I used Quantum ESPRESSO 7.5 with PBEsol to calculate the density and mean nearest-neighbour distance for 13 crystals that contain germanium. The table gives the values I obtained.

```
crystal     structure  density (g/cm³)  mean nearest-neighbour distance (Å)
LaIr3SiGe    P6_3/mmc           13.313                                 2.60
Cr6HgGe          Pm-3            9.728                                 2.21
PtGe2Te3         Immm            8.536                                 2.80
TiNbGe2          Cmmm            7.405                                 2.60
Ge11Pb5          P3m1            6.798                                 2.58
CdCu2GeTe4        I-4            6.061                                 2.59
SiGe3O8          Cmmm            5.764                                 1.83
Ge5Se4S          R-3m            5.630                                 2.75
TlAgGeF6        F-43m            5.463                                 2.02
ZnGeCS           P3m1            5.067                                 2.08
NaLiGe4N6          Cm            4.769                                 1.89
Ti2SiGeO8        Imm2            4.727                                 1.84
Li2GeO3        Cmc2_1            3.504                                 1.81
```

There is a rough trend in the table. The crystals with a larger mean nearest-neighbour distance usually also have a higher density. An example that breaks the pattern is Ge5Se4S compared with Cr6HgGe. Its mean nearest-neighbour distance (2.75 Å) is larger than that of Cr6HgGe (2.21 Å), and still its density (5.630 g/cm³) is lower than the 9.728 g/cm³ of Cr6HgGe. Likewise, ZnGeCS has a larger mean nearest-neighbour distance than SiGe3O8 (2.08 Å and 1.83 Å), while the density I calculated for ZnGeCS, 5.067 g/cm³, is lower than the 5.764 g/cm³ I got for SiGe3O8. I found the highest density for LaIr3SiGe, at 13.313 g/cm³, while the lowest belongs to Li2GeO3, at 3.504 g/cm³. I split the table into the 3 crystals that contain oxygen and the rest. The first group has a mean density of 4.665 g/cm³, the second one of 7.277 g/cm³. LaIr3SiGe and CdCu2GeTe4 have nearly the same mean nearest-neighbour distance (2.60 Å and 2.59 Å), but their densities are clearly different, at 13.313 g/cm³ and 6.061 g/cm³.